### Calculated surface energy, density of states near the Fermi level, work function and mean nearest-neighbour distance of films with (100) faces that contain molybdenum

The table below lists the surface energy, density of states near the Fermi level, work function and mean nearest-neighbour distance of 9 films with (100) faces that contain molybdenum, as I calculated them with PBEsol in VASP.

```
crystal         crystal structure    film  surface energy (J/m²)  DOS within 0.2 eV of the Fermi level (states/eV per atom)  work function (eV)  mean nearest-neighbour distance (Å)
CoMo2S4(100)                 C2/m  16.6 Å                   2.64                                                        0.6               3.886                                2.269
Ta2WMo2(100)                 C2/m  13.0 Å                   3.24                                                        0.7               4.066                                2.643
RuMo(100)                      C2   7.0 Å                   3.07                                                        1.1               4.347                                2.516
TiMoSi2(100)                 Imm2   7.7 Å                   2.27                                                        0.6               3.888                                2.514
TiMoC(100)                  I-4m2   4.2 Å                   2.29                                                        0.7               3.987                                2.051
WMoSi4(100)                  C2/m  15.7 Å                   2.72                                                        0.3               4.524                                2.560
TiMoSi3Ge(100)                 C2   8.3 Å                   1.97                                                        0.6               4.444                                2.516
WMo2(100)                    Fmmm   6.3 Å                   3.81                                                        1.2               4.095                                2.573
Nb2WMo2(100)                 C2/m  13.0 Å                   2.98                                                        0.7               3.764                                2.657
```

As a rule, the surface energy and the mean nearest-neighbour distance rise together in this table, though not in every case. I note CoMo2S4(100) and TiMoSi3Ge(100) as one departure from the rule. The surface energy of CoMo2S4(100) (2.64 J/m²) is higher than that of TiMoSi3Ge(100) (1.97 J/m²), and still its mean nearest-neighbour distance, 2.269 Å, is smaller than 2.516 Å.